The entries of the following table give the maximum zone-centre phonon frequency without LO shift and volume per atom of 9 crystals of space group Amm2, as computed with MACE-MPA-0 in MACE.

```
crystal,"max. phonon at Γ, no LO shift (cm⁻¹)",volume per atom (Å³)
CoNiC2,970.76,7.8
Mg2ZnGeO4,535.67,13.9
KHf2FeO6,749.79,14.1
Ba2CaSn3O9,713.56,14.3
Hf3TiN2,521.60,14.8
SrCaZr2O6,776.14,14.9
Hf3NbN2,532.06,15.1
Ni5AgAu7Sn3,196.72,16.7
Ba8Sb2AsP,133.30,40.5
```

Sorting the crystals by volume per atom reveals a general tendency for the maximum zone-centre phonon frequency without LO shift to be lower where the volume per atom is larger. The trend does not hold for every pair. For SrCaZr2O6 the volume per atom is 14.9 Å³, larger than the 13.9 Å³ of Mg2ZnGeO4, but the maximum zone-centre phonon frequency without LO shift of SrCaZr2O6 is 776.14 cm⁻¹, which is higher than the 535.67 cm⁻¹ found for Mg2ZnGeO4. Among all entries, the largest volume per atom is found for Ba8Sb2AsP and the smallest volume per atom for CoNiC2, with values of 40.5 Å³ and 7.8 Å³ respectively.